## Table of band gaps for crystals that contain nitrogen

Calculated band gaps of 16 crystals that contain nitrogen. Method HSE06, program VASP. Structures were relaxed beforehand with r2SCAN. Mean atomic mass follows from the formula, not from the calculations.

| crystal | mean atomic mass (u) | band gap (eV) |
|---|---|---|
| B7As2N5 (I-4m2) | 21.1 | 1.01 |
| Al4SiSN2 (I-42m) | 24.5 | 0.00 |
| TiAlN2 (R-3m) | 25.7 | 0.00 |
| Al4P3N (Pm-3m) | 26.9 | 0.00 |
| Sc4AlN5 (I4/m) | 27.7 | 1.31 |
| GaBPN (Pmc2_1) | 31.4 | 1.38 |
| YSc2AlInN5 (C2/m) | 39.1 | 2.15 |
| TiGa3N4 (Pm-3m) | 39.1 | 0.00 |
| InAlN2 (P3m1) | 42.5 | 1.72 |
| YSc2In2N5 (I4mm) | 47.8 | 1.71 |
| YSc2In2N5 (R3m) | 47.8 | 2.26 |
| Al2GaInSbN3 (P1) | 50.3 | 0.00 |
| MoN (NiAs type) | 55.0 | 0.00 |
| TaNb2N3 (P-6m2) | 68.1 | 0.00 |
| Ca2AuN (R3m) | 72.8 | 1.04 |
| Hf3N4 (C2/m) | 84.5 | 1.90 |

In this table, mean atomic mass does not follow band gap in any clear way.